The ionisation energy, minimum direct gap and electron affinity of films with (11-20) faces

The table lists the ionisation energy, minimum direct gap and electron affinity of 8 films with (11-20) faces. All values were calculated with LAK in VASP 6.6.1. Relaxation of the structures was done first, with PBE.

```
crystal            crystal structure    film  ionisation energy (eV)  minimum direct gap (eV)  electron affinity (eV)
Al2SbAs(11-20)                   R3m   6.3 Å                     5.3                     0.44                     4.8
In2PN(11-20)                    P3m1   5.8 Å                     5.4                     0.89                     4.6
ScAl2InN4(11-20)                R-3m   6.2 Å                     4.7                     0.43                     4.3
BiSb(11-20)                      R3m  11.2 Å                     4.4                     0.35                     4.2
Al2GaSb2As(11-20)               P3m1   8.6 Å                     5.1                     1.54                     3.9
MgCdS2(11-20)                   P3m1   8.2 Å                     6.7                     3.14                     3.6
K4ZnP2(11-20)                   R-3m   5.7 Å                     2.2                     0.66                     1.5
LiHF2(11-20)                    R-3m   9.1 Å                     9.3                     8.17                     1.1
```

- In minimum direct gap, LiHF2(11-20) leads the table with 8.17 eV. BiSb(11-20) comes last with 0.35 eV.
- In most pairs of crystals, the one with the larger minimum direct gap also has the higher ionisation energy.
- K4ZnP2(11-20) and ScAl2InN4(11-20) break the tendency. With 0.66 eV, the minimum direct gap of K4ZnP2(11-20) is larger than the 0.43 eV of ScAl2InN4(11-20). Its ionisation energy, 2.2 eV, is lower than the 4.7 eV of ScAl2InN4(11-20).